The 9 point defects in crystals that contain lithium in the table below are compared by their defect formation energy, maximum gap near the Fermi level and outward shift of the neighbours. Every entry is a calculated value, obtained with PBE as implemented in VASP.

```
crystal,crystal structure,defect,defect formation energy (eV),max. gap near the Fermi level (eV),mean outward shift of neighbours (Å)
LiAlO2,R-3m,"Al-on-Li antisite, cell of 64 atoms",6.5,4.752,0.107
LiHF2,R-3m,"F vacancy, −2% biaxial strain in the (0001) plane, cell of 31 atoms",6.3,2.538,-0.521
Li4TiO4,Cmcm,"O vacancy (site 2 of 2), cell of 35 atoms",6.2,2.753,0.096
Li2HfF6,P-31m,"Hf-on-Li antisite, cell of 27 atoms",5.5,4.711,-0.001
Li2TaNbO6,Amm2,"O vacancy (next to 1 Nb), cell of 29 atoms",5.3,2.464,0.654
Li2ZrN2,P-3m1,"N vacancy, cell of 44 atoms",3.8,0.872,0.097
LiSbTe2,R-3m,"Sb-on-Te antisite, −1% biaxial strain in the (0001) plane, cell of 28 atoms",0.9,0.741,0.010
LiTa2AgO6,R3,"Ag vacancy, cell of 39 atoms",0.3,2.528,-0.012
LiAg3O2,Ibam,"Li-on-Ag antisite (8-fold site), cell of 24 atoms",-2.2,0.797,-0.231
```

There is a general tendency for the defect formation energy to be higher where the maximum gap near the Fermi level is larger. One departure from the rule concerns the Hf-on-Li antisite in Li2HfF6 and the F vacancy in LiHF2. Although the Hf-on-Li antisite in Li2HfF6 has the larger maximum gap near the Fermi level (4.711 eV, compared with 2.538 eV), its defect formation energy of 5.5 eV is lower than the 6.3 eV of the F vacancy in LiHF2. The Ag vacancy in LiTa2AgO6 and the N vacancy in Li2ZrN2 form another exception: the Ag vacancy in LiTa2AgO6 has the larger maximum gap near the Fermi level (2.528 eV against 0.872 eV), yet its defect formation energy of 0.3 eV is lower than the 3.8 eV of the N vacancy in Li2ZrN2. The highest defect formation energy in the table belongs to the Al-on-Li antisite in LiAlO2 (6.5 eV), the lowest to the Li-on-Ag antisite in LiAg3O2 (-2.2 eV).

The defect energies apply to neutral defects, with atoms exchanged with the pure elements.